Volume per atom and net spin moment per atom for crystals of space group I4/mcm that contain ruthenium

VASP was used with PBE to calculate the volume per atom and net spin moment per atom of the 7 crystals of space group I4/mcm that contain ruthenium tabulated below.

| crystal | volume per atom (Å³) | net moment per atom (μB) |
|---|---|---|
| Fe4RuB2P | 10.0 | 0.911 |
| MgV4Ru | 16.2 | 0.000 |
| Fe4RuSiB2 | 10.2 | 0.930 |
| Nb8VRu4Sn | 17.2 | 0.000 |
| CaRuO3 | 11.7 | 0.369 |
| SrRuO3 | 12.4 | 0.378 |
| V9Ni2Ru2Ge | 13.3 | 0.000 |

Splitting the table, the 3 crystals that contain vanadium average 0.000 μB in net spin moment per atom, and the remainder 0.647 μB. There is a broad tendency for a larger net spin moment per atom to go with a smaller volume per atom. Fe4RuSiB2 and Fe4RuB2P go against this tendency. The net spin moment per atom of Fe4RuSiB2 is larger (0.930 μB compared with 0.911 μB), but its volume per atom, at 10.2 Å³, is larger than the 10.0 Å³ of Fe4RuB2P.

Users should expect the PBE volumes to be slightly larger than measured, and the densities therefore slightly too low.